Calculated maximum zone-centre phonon frequency without LO shift, formation energy and minimum optical phonon frequency of crystals that contain aluminium

The table lists the maximum zone-centre phonon frequency without LO shift, formation energy and minimum optical phonon frequency of 10 crystals that contain aluminium, calculated with MACE-MPA-0 in MACE 0.3.16.

```
crystal,"max. phonon at Γ, no LO shift (cm⁻¹)",formation energy (eV/atom),min. optical phonon at Γ (cm⁻¹)
YAlOs3Si (P6_3/mmc),359.2,-0.34,-54
AlGa3Sb2P2 (Amm2),382.1,-0.27,52
AlIn3SbN3 (R3m),537.8,0.02,79
AlGa2SbAs2N2 (P3m1),602.8,-0.13,31
Al3GaO6 (R3),707.7,-2.87,209
Al5BP3N3 (Cm),720.9,-0.60,-395
YAl3O6 (R3),735.0,-3.22,160
Lu2TiAlO6 (I4/m),764.6,-3.32,-209
Al2Ga2SnO8 (C2/m),782.5,-2.39,122
CaAl2C2 (P2/m),849.1,0.15,150
```

Of all entries, CaAl2C2 has the highest formation energy, at 0.15 eV/atom, and Lu2TiAlO6 the lowest, at −3.32 eV/atom. No clear link between maximum zone-centre phonon frequency without LO shift and formation energy appears here. Mean formation energy: −2.95 eV/atom for the 4 crystals that contain oxygen, −0.20 eV/atom for the rest. Nearly equal maximum zone-centre phonon frequency without LO shift does not mean nearly equal formation energy. For Al3GaO6 and Al5BP3N3 the maximum zone-centre phonon frequency without LO shift is 707.7 cm⁻¹ and 720.9 cm⁻¹, the formation energy −2.87 eV/atom and −0.60 eV/atom.

A negative value in the phonon column marks an imaginary frequency. The structure in this form is therefore not stable.